## Results for crystals that contain chlorine, effective electron mass and band gap

Calculated here with LDA in GPAW with local orbitals: effective electron mass and band gap of 6 crystals that contain chlorine, one row per crystal. The geometries used here come from an earlier relaxation with r2SCAN+D3(BJ). For reference, the mean atomic mass is read off the formula rather than calculated.

```
crystal	structure	electron mass (mₑ)	band gap (eV)	mean atomic mass (u)
BeCl2	Ibam	0.4	6.19	26.64
Be2BrCl3	Cm	0.3	5.73	34.05
Be2Br3Cl	Cm	0.3	5.16	48.86
Be4IBr6Cl	Pm	0.3	4.73	56.49
ZrTiP2Cl2	Pm	1.6	1.44	45.32
TeCl2	rutile	0.6	0.60	66.17
```

Looking down the band gap column, the values run from 0.60 eV for TeCl2 to 6.19 eV for BeCl2. Crystals with a larger band gap tend to have a lower mean atomic mass, though not in every case. Not every pair follows the tendency. The band gap of Be2Br3Cl is larger than that of ZrTiP2Cl2 (5.16 eV versus 1.44 eV), while its mean atomic mass of 48.86 u is higher than the 45.32 u of ZrTiP2Cl2.